The table lists the density of states near the Fermi level, change in volume per atom and distance to the site's neighbours of 10 point defects in crystals that contain niobium, calculated with r2SCAN in VASP.

```
crystal,crystal structure,defect,DOS within 0.4 eV of the Fermi level (states/eV per atom),change in volume (%),mean distance to neighbours (Å)
Nb3As,Pm-3n,12.5% Ge,0.73,0.172,2.87
NbMo,CsCl type,6.25% Hf,0.72,0.409,2.83
Ti5NbRu6,I4/mmm,10% Hf,0.48,1.226,2.73
NbSnS2,P6_3/mmc,"Mn-doped, cell of 32 atoms",0.33,-1.957,2.61
Hf2TiNbN4,P2/m,"Bi-doped, cell of 32 atoms",0.36,2.926,2.33
Ta2NbN3,P-6,"Bi-doped, cell of 36 atoms",0.14,1.762,2.28
HfNbAlC,P-3m1,"Zr-doped, cell of 32 atoms",0.33,0.359,2.27
TiNbAlC,P-3m1,25% Hf,0.33,2.203,2.23
TaNb3V2N6,P3m1,16.7% W,0.19,-0.520,2.17
SrNb2PbO6,P4/mmm,"N-doped, cell of 30 atoms",0.25,-0.001,2.04
```

The highest density of states near the Fermi level belongs to Nb3As with 12.5% Ge at 0.73 states/eV per atom, the lowest density of states near the Fermi level to Bi-doped Ta2NbN3 at 0.14 states/eV per atom. A larger distance to the site's neighbours tends to go with a higher density of states near the Fermi level. Bi-doped Ta2NbN3 and TiNbAlC with 25% Hf are an exception. With 2.28 Å against 2.23 Å, Bi-doped Ta2NbN3 has the larger distance to the site's neighbours, yet its density of states near the Fermi level of 0.14 states/eV per atom is lower than the 0.33 states/eV per atom of TiNbAlC with 25% Hf. Crystals that contain nitrogen (3 in the table) average 0.23 states/eV per atom in density of states near the Fermi level, the rest 0.45 states/eV per atom.